**Crystals that contain tin, mean nearest-neighbour distance and maximum zone-centre phonon frequency without LO shift**

I calculated the mean nearest-neighbour distance and maximum zone-centre phonon frequency without LO shift of 10 crystals that contain tin with optB86b-vdW, using VASP 6.6.1, and collected the results in the table below.

| crystal | mean nearest-neighbour distance (Å) | max. phonon at Γ, no LO shift (cm⁻¹) |
|---|---|---|
| CdSn3Pb2Te6 (P4/mmm) | 3.118 | 125.59 |
| Re3SnC (Pm-3m) | 2.246 | 612.33 |
| Ca3SnO (Pm-3m) | 2.595 | 304.37 |
| Mg2Sn (antifluorite) | 2.936 | 214.07 |
| TiSnS4 (P-3m1) | 2.507 | 366.26 |
| NiCuPdSn (Pmmm) | 2.674 | 224.96 |
| NiAu2Sn (P4/mmm) | 2.838 | 155.26 |
| SiSn3C4 (P-43m) | 2.029 | 682.21 |
| NiPt2Sn (P4/mmm) | 2.783 | 193.57 |
| SiSn (Pmma) | 2.524 | 392.19 |

The mean nearest-neighbour distance ranges from 2.029 Å for SiSn3C4 up to 3.118 Å for CdSn3Pb2Te6. The mean nearest-neighbour distance and the maximum zone-centre phonon frequency without LO shift tend to run against each other: where the mean nearest-neighbour distance is larger, the maximum zone-centre phonon frequency without LO shift is mostly lower. Against this tendency, the maximum zone-centre phonon frequency without LO shift of Mg2Sn (214.07 cm⁻¹) is higher than that of NiAu2Sn (155.26 cm⁻¹), although Mg2Sn has a larger mean nearest-neighbour distance (2.936 Å against 2.838 Å).